We ran PET-OMat-S calculations in UPET on 9 crystals that contain copper, and the table shows the resulting minimum optical phonon frequency and maximum zone-centre phonon frequency without LO shift. The mean atomic mass is not a result of the calculations but follows directly from the chemical formula.

```
crystal	mean atomic mass (u)	min. optical phonon at Γ (cm⁻¹)	max. phonon at Γ, no LO shift (cm⁻¹)
Cu5Br2Cl3 (Immm)	58	-73.2	173.2
Co2Ni3Cu2 (Cm)	60	124.3	272.3
Al4CuIr (I422)	61	114.2	329.0
CdCuP (P6_3/mmc)	69	-53.3	287.0
AlFeCu3Pd3 (P-4m2)	74	91.9	280.5
NiCuSbAs (P3m1)	80	99.2	244.1
AlCu2Ir (R3m)	87	59.0	309.7
Ta4Co6CuRu (Cm)	104	-60.0	354.7
CuAuSn2 (Pnnm)	124	50.7	203.8
```

We could not find any clear connection between the mean atomic mass and the maximum zone-centre phonon frequency without LO shift in these crystals. If we separate out the 3 crystals that contain aluminium, their mean maximum zone-centre phonon frequency without LO shift is 306.4 cm⁻¹, against 255.8 cm⁻¹ for the remainder of the table.

A negative number in the frequency column stands for an imaginary phonon frequency, so a structure that shows one is not stable in this form.